# Crystals that contain gallium compared by effective hole mass, minimum direct gap and effective electron mass

The rows hold 18 crystals that contain gallium. Their effective hole mass, minimum direct gap and effective electron mass are calculated values, obtained with PBEsol in Quantum ESPRESSO.

```
crystal              hole mass (mₑ)  minimum direct gap (eV)  electron mass (mₑ)
AlGa4InN6 (Cm)                 0.49                      1.4               0.166
Ga3AlAs4 (R3m)                 0.10                      0.6               0.041
AlGaIn3N5 (Cm)                 0.16                      0.7               0.068
Mg2Al3GaO8 (Cm)                1.21                      3.4               0.331
AlGa4InP6 (Cm)                 0.28                      1.2               0.222
Al2Ga2SbAs2P (Aem2)            0.16                      0.7               0.145
Al3Ga2BN6 (P31m)               0.59                      3.4               0.295
Ga4In3P7 (R3m)                 0.21                      0.7               0.094
Ga3AlN4 (R3m)                  0.46                      2.1               0.192
SrGa2O4 (Cc)                   1.35                      2.9               0.354
ScGa5N6 (Cm)                   1.24                      2.2               0.207
AlGa3In2P6 (P3m1)              0.27                      0.8               0.174
ScGaIn2N4 (Pm)                 0.39                      1.0               0.166
Al2Ga2As3P (Cm)                0.18                      1.0               0.087
Y2Ga3N5 (R-3m)                 0.66                      1.7               0.339
Ga3P2N (Cmc2_1)                0.49                      1.7               0.351
AlGa6InN8 (Cm)                 0.53                      1.5               0.167
Al2Ga2B3As7 (I-4m2)            0.19                      0.6               0.298
```

The mean minimum direct gap is 0.7 eV for the 4 crystals that contain arsenic, and 1.8 eV for the rest. Sort the rows by minimum direct gap, and the effective hole mass mostly rises along with it. Exceptions exist. Take Ga3AlN4: its minimum direct gap, 2.1 eV, is larger than that of AlGa6InN8, 1.5 eV. Yet its effective hole mass, 0.46 mₑ, is smaller than that of AlGa6InN8, 0.53 mₑ. AlGaIn3N5 and Al2Ga2B3As7 likewise go against the tendency. With 0.7 eV, AlGaIn3N5 has the larger minimum direct gap of the two. Al2Ga2B3As7 has 0.6 eV. Yet the effective hole mass of AlGaIn3N5, 0.16 mₑ, is smaller than that of Al2Ga2B3As7, 0.19 mₑ.